The table below covers 10 point defects in crystals that contain zinc. Its columns give the distance to the site's neighbours, change in volume per atom and maximum gap near the Fermi level. None of these values was measured. They come from r2SCAN calculations in VASP.

```
crystal     crystal structure                                           defect  mean distance to neighbours (Å)  change in volume (%)  max. gap near the Fermi level (eV)
ZnCd3O4                 P-43m                       Al-doped, cell of 32 atoms                           1.7899                  −0.9                                 0.3
Zn2Cd3Te5                Imm2                                           20% Cl                           2.6388                  −1.3                                 0.6
MgZn3S4                  P3m1                                           25% As                           2.4663                   2.8                                 1.0
ZnCdSe2                  P3m1                       Al-doped, cell of 32 atoms                           2.4686                   1.5                                 1.0
ZnCd3Se2S2               P3m1                       Ag-doped, cell of 32 atoms                           2.5990                   0.6                                 1.2
ZnTe                    I-4m2  25% Cl, +1.2% biaxial strain in the (001) plane                           2.6281                  −1.5                                 1.4
ZnS                    P6_3mc                                          12.5% P                           2.3750                   0.1                                 1.5
ZnSnO3                    R3c                       Ge-doped, cell of 40 atoms                           1.9440                  −1.9                                 2.0
Mg3ZnTe4                P-43m                       Cl-doped, cell of 32 atoms                           2.9848                   0.1                                 2.3
ScZnGaO4                  R3m                        F-doped, cell of 28 atoms                           2.2729                   2.3                                 2.6
```

There is no clear link between the change in volume per atom and the maximum gap near the Fermi level here. The 3 crystals that contain tellurium have a mean change in volume per atom of −0.9 %. For the others the mean is 0.6 %.